Formation energy and volume per atom of crystals of space group P-6m2 that contain sulfur

Using PBEsol as implemented in VASP, the formation energy and volume per atom of 10 crystals of space group P-6m2 that contain sulfur were calculated. The results are shown below. The mean atomic mass follows from the formula, so it is not a calculated result.

| crystal | formation energy (eV/atom) | volume per atom (Å³) | mean atomic mass (u) |
|---|---|---|---|
| Li6CS | -0.285 | 11.9 | 11 |
| KLi2CuS2 | -0.493 | 17.6 | 30 |
| Sc2CuSO3 | -2.198 | 14.4 | 33 |
| Ti2S2O | -1.923 | 15.1 | 35 |
| Co2SO | -0.479 | 10.0 | 41 |
| BaSrTi2S6 | -1.669 | 21.4 | 51 |
| BaSrZr2S6 | -1.751 | 24.0 | 60 |
| Y2Se2S | -1.696 | 29.0 | 74 |
| BaSrHf2S6 | -1.777 | 23.7 | 77 |
| Y4BiSbS3 | -1.518 | 26.9 | 87 |

The volume per atom is largest for Y2Se2S and smallest for Co2SO, with values of 29.0 Å³ and 10.0 Å³. In general, the volume per atom tends to be larger where the mean atomic mass is higher, though not in every case. For Co2SO (mean atomic mass 41 u, volume per atom 10.0 Å³) and KLi2CuS2 (mean atomic mass 30 u, volume per atom 17.6 Å³), the tendency fails: the higher mean atomic mass belongs to Co2SO, yet its volume per atom is smaller. The 3 crystals that contain oxygen have a mean volume per atom of 13.2 Å³, and the others one of 22.1 Å³. For BaSrTi2S6 21.4 Å³, BaSrZr2S6 24.0 Å³, BaSrHf2S6 23.7 Å³, where a single element moves down its group, the volume per atom goes up at some steps and down at others.